I calculated the volume per atom and density for 6 crystals of the CdI2 type with PBE+D3(BJ), using VASP, and put the results in the table below.

| crystal | volume per atom (Å³) | density (g/cm³) |
|---|---|---|
| BaSi2 | 24.7 | 4.3 |
| GeI2 | 35.1 | 5.2 |
| CdI2 | 35.5 | 5.7 |
| SnSe2 | 25.6 | 6.0 |
| NbTe2 | 25.2 | 7.6 |
| HfTe2 | 28.5 | 8.4 |

In this set, knowing the volume per atom doesn't tell you much about the density. The relation behind all this is simple. Density equals mean atomic mass over volume per atom, and with u and Å³ the conversion factor to g/cm³ is 1.6605.